**Films with (010) faces: electron affinity, band gap and ionisation energy**

The following 8 films with (010) faces were calculated with PBEsol, using GPAW 26.7.0. For each crystal the table shows the electron affinity, band gap and ionisation energy. Structural relaxation was done beforehand with HSE06.

| crystal | crystal structure | film | electron affinity (eV) | band gap (eV) | ionisation energy (eV) |
|---|---|---|---|---|---|
| Sr2MgSb2(010) | Cmc2_1 | 8.8 Å | 2.30 | 0.844 | 3.1 |
| Ba2SrS3(010) | Immm | 9.3 Å | 2.27 | 2.095 | 4.4 |
| Ga2In2Te5S(010) | Cm | 8.3 Å | 3.84 | 1.300 | 5.1 |
| Al4GaAsP4(010) | Cm | 3.9 Å | 3.64 | 2.139 | 5.8 |
| NbAlO4(010) | P2_12_12 | 9.9 Å | 4.38 | 2.188 | 6.6 |
| GaHO2(010) | Pnma | 7.4 Å | 4.07 | 2.594 | 6.7 |
| TaGaO4(010) | P2/c | 16.7 Å | 4.45 | 3.100 | 7.5 |
| BaMgF4(010) | Cmc2_1 | 21.9 Å | 1.52 | 6.423 | 7.9 |

Of all the crystals listed, BaMgF4(010) has the highest ionisation energy, at 7.9 eV. The lowest value belongs to Sr2MgSb2(010), at 3.1 eV. Crystals with a higher ionisation energy mostly have a larger band gap as well, though this is a tendency and not a strict rule. The trend does not hold for Ga2In2Te5S(010) and Ba2SrS3(010). The ionisation energy is 5.1 eV for Ga2In2Te5S(010) and 4.4 eV for Ba2SrS3(010), while the band gap is 1.300 eV and 2.095 eV respectively, so the band gap of Ga2In2Te5S(010) is smaller. Of the crystals in the table, 3 contain oxygen. Their mean ionisation energy is 6.9 eV, while the others average 5.3 eV.